Here we look at 10 crystals that contain lead. Their density and volume per atom, as listed below, are results of calculations with MACE-MPA-0, performed in MACE. The mean atomic mass is included for comparison. It is fixed by the formula and is not a computed result.

| crystal | density (g/cm³) | volume per atom (Å³) | mean atomic mass (u) |
|---|---|---|---|
| ScPb2BiO6 (Fm-3m) | 8.7 | 14.7 | 76.43 |
| Ba4NbRuPb2O12 (I4/mmm) | 7.2 | 15.6 | 67.48 |
| GeSnPb3C3 (Pm) | 8.3 | 21.2 | 106.12 |
| Si16Ge2SnPb (Pm) | 3.4 | 22.3 | 46.03 |
| GeSnPb8C6 (F-43m) | 8.7 | 22.9 | 120.06 |
| GePb2C (P-4m2) | 8.3 | 25.0 | 124.76 |
| ZrTi2Pb3Se9 (P-3m1) | 6.2 | 27.1 | 101.29 |
| Zn3Pb3SeS5 (P3m1) | 5.4 | 27.3 | 88.08 |
| SnPbTeSe (P4/mmm) | 6.9 | 31.8 | 133.12 |
| Pb4Te3S (C2/m) | 7.8 | 33.3 | 155.46 |

The volume per atom ranges from 14.7 Å³ for ScPb2BiO6 to 33.3 Å³ for Pb4Te3S. In most cases, a crystal whose mean atomic mass is higher also has a volume per atom that is larger. Not every crystal fits this picture. For GeSnPb8C6 the mean atomic mass is 120.06 u, which is higher than the 88.08 u of Zn3Pb3SeS5, but for Zn3Pb3SeS5 the volume per atom is 27.3 Å³, and that of GeSnPb8C6, 22.9 Å³, is smaller. The same kind of deviation appears for ScPb2BiO6 and Si16Ge2SnPb. The mean atomic mass is higher for ScPb2BiO6 (76.43 u) than for Si16Ge2SnPb (46.03 u), and yet ScPb2BiO6 has the smaller volume per atom, 14.7 Å³ compared with 22.3 Å³. If we separate the 3 crystals that contain selenium from the rest, we find an average volume per atom of 28.7 Å³ for this group and 22.1 Å³ for the remaining crystals.